# Calculated elastic constant C44, Debye temperature and longitudinal speed of sound of crystals with the cubic perovskite structure

You'll find 8 crystals with the cubic perovskite structure listed below together with their elastic constant C44, Debye temperature and longitudinal speed of sound, each calculated with PBE using Quantum ESPRESSO 7.5.

| crystal | C44 (GPa) | elastic Debye temperature (K) | longitudinal speed of sound (km/s) |
|---|---|---|---|
| KCdF3 | 13.80 | 296.0 | 4.6 |
| ScGaO3 | 76.07 | 638.0 | 7.8 |
| KTaO3 | 98.03 | 595.1 | 7.2 |
| RbMnF3 | 26.71 | 342.5 | 4.9 |
| KMnF3 | 22.66 | 381.5 | 5.5 |
| CsMnF3 | 30.61 | 307.7 | 4.4 |
| SrHfO3 | 80.06 | 497.7 | 6.3 |
| NaMnF3 | 14.77 | 362.8 | 5.5 |

On the whole, crystals with a higher longitudinal speed of sound also have a higher Debye temperature, though not without exceptions. There are exceptions, such as KCdF3 compared with CsMnF3. The longitudinal speed of sound is higher for KCdF3, at 4.6 km/s rather than 4.4 km/s, and yet the Debye temperature is lower, at 296.0 K rather than 307.7 K. Split the table into the 3 crystals that contain oxygen and the rest, and the mean longitudinal speed of sound is 7.1 km/s in the first group and 5.0 km/s in the second.